For 13 crystals of two elements, the volume per atom and elastic constant C11 have been calculated with LDA, using CP2K. The results are collected in the table below.

```json
[
  {"crystal": "Si3N4", "structure": "Fd-3m", "volume per atom (Å³)": 8.125, "C11 (GPa)": 551.9},
  {"crystal": "YP", "structure": "rock salt", "volume per atom (Å³)": 21.365, "C11 (GPa)": 242.0},
  {"crystal": "BSb", "structure": "zinc blende", "volume per atom (Å³)": 17.451, "C11 (GPa)": 204.5},
  {"crystal": "InP", "structure": "rock salt", "volume per atom (Å³)": 20.009, "C11 (GPa)": 182.9},
  {"crystal": "YSb", "structure": "rock salt", "volume per atom (Å³)": 27.759, "C11 (GPa)": 174.3},
  {"crystal": "SnTe", "structure": "rock salt", "volume per atom (Å³)": 30.532, "C11 (GPa)": 142.5},
  {"crystal": "GaSb", "structure": "wurtzite", "volume per atom (Å³)": 27.755, "C11 (GPa)": 106.4},
  {"crystal": "GaSb", "structure": "zinc blende", "volume per atom (Å³)": 27.760, "C11 (GPa)": 88.2},
  {"crystal": "GaTe", "structure": "P6_3/mmc", "volume per atom (Å³)": 29.347, "C11 (GPa)": 80.6},
  {"crystal": "CdS", "structure": "zinc blende", "volume per atom (Å³)": 24.407, "C11 (GPa)": 77.8},
  {"crystal": "CaPb3", "structure": "Cu3Au type", "volume per atom (Å³)": 27.219, "C11 (GPa)": 68.3},
  {"crystal": "CuI2", "structure": "P4_2/nmc", "volume per atom (Å³)": 30.578, "C11 (GPa)": 39.5},
  {"crystal": "SbI3", "structure": "P-31m", "volume per atom (Å³)": 39.116, "C11 (GPa)": 29.2}
]
```

On the whole, volume per atom and elastic constant C11 move in opposite directions across the table, although individual crystals depart from this. SnTe and CaPb3 form an exception: the larger volume per atom belongs to SnTe (30.532 Å³, compared with 27.219 Å³), whereas its elastic constant C11 (142.5 GPa) is higher than that of CaPb3 (68.3 GPa).